### Calculated effective hole mass, volume per atom and band gap for crystals of three elements

Using Quantum ESPRESSO 7.5 with AM05, the effective hole mass, volume per atom and band gap were calculated for 6 crystals of three elements. The table shows the results.

| crystal | structure | hole mass (mₑ) | volume per atom (Å³) | band gap (eV) |
|---|---|---|---|---|
| LiCoO2 | R-3m | 3.88 | 7.9 | 1.058 |
| CaP2C | R-3m | 0.22 | 26.7 | 0.742 |
| ZnCd2Te3 | I-4m2 | 0.16 | 32.5 | 0.777 |
| ZrSiC2 | P6_3mc | 0.69 | 13.1 | 0.783 |
| CaSiO3 | cubic perovskite | 0.86 | 9.2 | 3.794 |
| KZnAs | P-6m2 | 0.15 | 26.3 | 0.327 |

At the top of the range of band gap is CaSiO3 with 3.794 eV. At the bottom is KZnAs with 0.327 eV. On the whole, the band gap is larger where the effective hole mass is larger. Compare LiCoO2 with CaSiO3. The effective hole mass of LiCoO2 is larger (3.88 mₑ against 0.86 mₑ), while its band gap is smaller (1.058 eV against 3.794 eV).